Calculated with PBEsol in VASP, the distance to the site's neighbours and change in volume per atom of 13 point defects in crystals that contain indium are collected in the table below.

| crystal | crystal structure | defect | mean distance to neighbours (Å) | change in volume (%) |
|---|---|---|---|---|
| Al2GaInO6 | R3 | Cd-doped, cell of 40 atoms | 2.23 | 1.59 |
| AlGaIn2Sb4 | Pmm2 | Hg-doped, cell of 32 atoms | 2.77 | 0.73 |
| InBAsP | P3m1 | S-doped, cell of 36 atoms | 2.47 | 1.83 |
| InAg6Sn | P4/mmm | Pb-doped, cell of 32 atoms | 2.99 | 1.09 |
| Ga2In3Sb4As | R3m | 11.1% Pb | 2.89 | 1.17 |
| Sc2InN3 | Amm2 | Sn-doped, cell of 24 atoms | 2.16 | 0.07 |
| In3TlN4 | P3m1 | 6.25% Si | 2.47 | 3.26 |
| ScGa2InO6 | P-3m1 | Ge-doped, cell of 30 atoms | 1.87 | 1.01 |
| AlIn6As5P2 | Cm | 16.7% Pb | 2.76 | 3.18 |
| InTlSe2 | I4/mcm | 12.5% Mg | 3.29 | −0.28 |
| InCuO2 | R-3m | 25% Sn | 2.14 | 1.65 |
| Ga2In3AsP4 | R3m | 25% Si | 2.50 | 1.50 |
| Ga3InSb4 | P-43m | Sn-doped, cell of 32 atoms | 2.85 | 2.14 |

The largest distance to the site's neighbours in the table belongs to InTlSe2 with 12.5% Mg (3.29 Å), the smallest to Ge-doped ScGa2InO6 (1.87 Å). In this table, the distance to the site's neighbours and the change in volume per atom show no clear relation.